**Calculated density of states near the Fermi level, work function, mean nearest-neighbour distance and surface energy of films that contain thorium**

Using r2SCAN as implemented in the unnamed plane-wave code, the density of states near the Fermi level, work function, mean nearest-neighbour distance and surface energy of 7 films that contain thorium were calculated. The results are shown below.

```
crystal,crystal structure,film,DOS within 0.2 eV of the Fermi level (states/eV per atom),work function (eV),mean nearest-neighbour distance (Å),surface energy (J/m²)
ThCu2Si2(100),P4/nmm,6.1 Å,0.615,4.06,2.51,1.56
ThN(001),rock salt,12.8 Å,0.449,2.05,2.51,1.30
ThSb2(100),P4/nmm,6.5 Å,0.789,4.10,3.12,1.10
ThPd(001),Pnma,11.6 Å,1.000,2.99,2.90,1.45
Th3Ge2(101),P4/mbm,5.5 Å,1.118,3.19,2.86,1.52
ThGaRh(10-10),P-62m,12.3 Å,0.648,2.85,2.73,1.51
ThAlRh(10-10),P-62m,12.3 Å,0.633,2.81,2.73,1.54
```

The density of states near the Fermi level and the mean nearest-neighbour distance tend to rise together: a higher density of states near the Fermi level usually comes with a larger mean nearest-neighbour distance. Not every pair follows the pattern. For Th3Ge2(101) and ThSb2(100), the densities of states near the Fermi level are 1.118 states/eV per atom and 0.789 states/eV per atom, so Th3Ge2(101) has the higher density of states near the Fermi level, yet the mean nearest-neighbour distances are 2.86 Å and 3.12 Å, and the mean nearest-neighbour distance of Th3Ge2(101) is the smaller one. At 1.118 states/eV per atom, the density of states near the Fermi level of Th3Ge2(101) is the highest listed here. The lowest value, 0.449 states/eV per atom, is that of ThN(001).